# Computed values of density and volume per atom for crystals that contain molybdenum

This table gives calculated values of the density and volume per atom for 9 crystals that contain molybdenum, with every calculation done in VASP 6.6.1 at the TPSS level.

| crystal | structure | density (g/cm³) | volume per atom (Å³) |
|---|---|---|---|
| CrMoN2 | P3m1 | 7.95 | 9.2 |
| Al10CoMo | R-3 | 3.95 | 14.9 |
| TiMoN2 | P312 | 7.23 | 9.9 |
| CaMoO4 | I4_1/amd | 3.61 | 15.3 |
| Al5Mo | P6_322 | 4.19 | 15.3 |
| Ti3MoSi4 | Pmmm | 5.14 | 14.2 |
| MoN | wurtzite | 7.75 | 11.8 |
| ZrMoN2 | P-6 | 7.56 | 11.8 |
| Al3Mo2 | Fmmm | 5.77 | 15.7 |

Of all the crystals in the table, CrMoN2 has the highest density at 7.95 g/cm³, while CaMoO4 has the lowest density at 3.61 g/cm³. Crystals with a larger volume per atom tend to have a lower density, although this is a general tendency and not a strict rule.

Not all crystals fit this pattern, as the case of Al3Mo2 and Al10CoMo shows: the volume per atom of Al3Mo2 is larger (15.7 Å³ against 14.9 Å³), while its density is higher (5.77 g/cm³ against 3.95 g/cm³). Density is the mean atomic mass divided by the volume per atom, so a larger volume per atom can be offset by heavier atoms. This is what happens for Al3Mo2: its average atomic mass is 54.6 u, compared with 35.4 u for Al10CoMo, which makes it the denser of the two even though its atoms take up more room.